## Crystals of three elements, maximum atomic spin moment, volume per atom and formation energy

I calculated the maximum atomic spin moment, volume per atom and formation energy of 7 crystals of three elements with PBE in VASP, and the table below lists the results. Mean atomic masses follow from the formulas alone.

| crystal | mean atomic mass (u) | max. spin moment of an atom (μB) | volume per atom (Å³) | formation energy (eV/atom) |
|---|---|---|---|---|
| CrFeSb8 (C2/c) | 108.19 | 2.76 | 27.1 | 0.09 |
| Mn5Al5Ni3 (R3m) | 45.05 | 2.69 | 13.0 | −0.11 |
| V2In3Ir (P6_3/mmc) | 106.43 | 2.20 | 19.5 | 0.34 |
| Sc6Fe2Sn (Immm) | 55.57 | 0.45 | 20.5 | −0.30 |
| Li5Ni9P7 (P-6) | 37.13 | 0.00 | 12.2 | −0.65 |
| Ni2Mo4C (Fd-3m) | 73.31 | 0.00 | 12.8 | −0.11 |
| Ca2Ni6P5 (I4/mmm) | 45.17 | 0.00 | 13.7 | −0.78 |

Taking only the 4 crystals that contain nickel, I get a mean maximum atomic spin moment of 0.67 μB. The others give 1.80 μB. Crystals with a larger maximum atomic spin moment mostly have a higher formation energy as well, though not in every case. I note Sc6Fe2Sn as an exception. Against Ni2Mo4C, it has the larger maximum atomic spin moment (0.45 μB against 0.00 μB), while its formation energy is lower (−0.30 eV/atom against −0.11 eV/atom).